The table summarizes PET-OMAD-S results from UPET 0.3.1 for the volume per atom, bulk modulus and Young's modulus of 18 crystals that contain hafnium.

| crystal | structure | volume per atom (Å³) | bulk modulus (GPa) | Young's modulus (GPa) |
|---|---|---|---|---|
| Hf3W3C2N4 | P321 | 10.9 | 289 | 456.73 |
| ZrHf4N5 | Immm | 11.4 | 261 | 385.67 |
| Hf3Nb2CN4 | R-3m | 11.2 | 259 | 379.72 |
| Hf2VN3 | P-3m1 | 10.4 | 257 | 332.37 |
| Hf6TaWC8 | I4/mmm | 11.7 | 252 | 410.31 |
| Hf3CN2 | P2_1/m | 11.7 | 252 | 409.24 |
| Hf2NbC3 | I4/mmm | 11.8 | 247 | 405.35 |
| Zr2Hf5C7 | C2/m | 12.4 | 224 | 374.66 |
| Hf3SiO8 | Immm | 11.2 | 222 | 272.08 |
| HfGaNi2 | Heusler | 13.5 | 162 | 100.42 |
| HfC | zinc blende | 15.6 | 158 | 117.18 |
| HfNiSi | half-Heusler | 15.7 | 157 | 212.20 |
| ZrHfTi2Si3Ge | Pm | 16.1 | 139 | 214.73 |
| ZrHfV4 | Cm | 15.8 | 132 | 17.68 |
| HfGeSe | P4/nmm | 18.3 | 113 | 170.39 |
| SrHfPt2 | Amm2 | 21.5 | 61 | 76.44 |
| HfWS4 | Imma | 18.9 | 60 | 83.27 |
| HfSnS4 | C2/c | 23.7 | 38 | 48.86 |

The largest volume per atom in the table belongs to HfSnS4 (23.7 Å³), and the smallest to Hf2VN3 (10.4 Å³). Broadly, crystals with a larger volume per atom tend to have a lower bulk modulus. Still, there are departures from the trend, such as Hf6TaWC8 and Hf3SiO8. Here Hf6TaWC8 has the larger volume per atom, at 11.7 Å³ against 11.2 Å³, while its bulk modulus is higher, at 252 GPa against 222 GPa. A similar case is ZrHf4N5 compared with Hf2VN3. Although the volume per atom of ZrHf4N5 is larger (11.4 Å³ versus 10.4 Å³), its bulk modulus is higher, at 261 GPa compared with 257 GPa. Splitting the table helps here: the 5 crystals that contain nitrogen average 11.1 Å³ in volume per atom, the remaining ones 15.9 Å³.